Computed maximum atomic spin moments for a set of crystals of four elements

For 16 crystals of four elements, the maximum atomic spin moments were calculated with r2SCAN using VASP, and the results are given below. Relaxed structures from PBE+U served as input for the calculations reported here. The mean atomic mass listed in the table follows from the formula of each crystal rather than from the computed results.

\begin{tabular}{lrr}
\hline
crystal & max. spin moment of an atom (μB) & mean atomic mass (u) \\
\hline
Sr2Tl2NiO6 (I4/mmm) & 0.06 & 67.15 \\
Ba3Fe2TeO9 (P6\_3mc) & 3.97 & 53.02 \\
MnIn2Pd3O8 (P-1) & 3.81 & 52.27 \\
Rb3FeSn2O7 (C2/c) & 4.01 & 50.90 \\
Ba2CoSeO6 (I4/mmm) & 2.59 & 50.86 \\
Mn3GeSn3O8 (P1) & 4.46 & 48.10 \\
LuScFe2O6 (P1) & 4.04 & 42.76 \\
NaNi2BiF8 (I422) & 1.77 & 41.78 \\
BaV2Ga2O7 (P1) & 1.82 & 40.89 \\
Sr3Ni2Ge4O14 (C2) & 1.81 & 38.90 \\
Sr4Mn6MoO16 (I-43m) & 3.67 & 38.22 \\
Cs2NaFe3F12 (C2/m) & 4.28 & 38.02 \\
Cs2V2Al2O9 (P-1) & 0.00 & 37.71 \\
Sr2VCu2F12 (P-1) & 0.97 & 34.19 \\
K2Ti7Mn2O19 (C2/m) & 2.89 & 27.57 \\
CaMnP2O7 (P-1) & 4.61 & 24.45 \\
\hline
\end{tabular}

At the upper end of the range of maximum atomic spin moment lies CaMnP2O7 with 4.61 μB. At the lower end lies Cs2V2Al2O9 with 0.00 μB. No clear relation between the maximum atomic spin moment and the mean atomic mass is seen in this table. When the table is divided into the 3 crystals that contain vanadium and the rest, mean values of the maximum atomic spin moment of 0.93 μB and 3.23 μB are found.